### Computed values for point defects in crystals that contain platinum: change in volume per atom, distance to the site's neighbours and density of states near the Fermi level

With r2SCAN+SOC in the unnamed plane-wave code, the change in volume per atom, distance to the site's neighbours and density of states near the Fermi level were calculated for 11 point defects in crystals that contain platinum. The results are listed in the table.

```
crystal,crystal structure,defect,change in volume (%),mean distance to neighbours (Å),DOS within 0.4 eV of the Fermi level (states/eV per atom)
Mg2TaPt3,P4/mmm,"Zn-doped, cell of 24 atoms",-0.824,2.78,0.408
PtBi2,Pa-3,25% Ag,3.385,2.93,0.406
In2Pt,antifluorite,"Ge-doped, cell of 24 atoms",-1.135,2.65,0.407
AlPt,P2_13,"Au-doped, cell of 64 atoms",0.255,2.67,0.152
Pt2Si,P-62m,16.7% Ni,-2.950,2.72,0.274
PtSi,Pnma,25% Ag,3.387,2.74,0.293
PtMo3,Pm-3n,"Ag-doped, cell of 32 atoms",0.228,2.80,0.931
AlPt3,Cu3Au type,"Pd-doped, cell of 32 atoms",-0.053,2.75,0.576
AgPtBi2,P-3m1,"Mg-doped, cell of 36 atoms",-0.871,2.85,0.365
ScInPdPt,F-43m,"Cd-doped, cell of 32 atoms",-0.148,2.84,0.464
Cu3Pt,Cu3Au type,"Pd-doped, cell of 32 atoms",-0.089,2.60,0.470
```

A clear link between distance to the site's neighbours and change in volume per atom is not seen here. The distance to the site's neighbours ranges from 2.60 Å for Pd-doped Cu3Pt to 2.93 Å for PtBi2 with 25% Ag.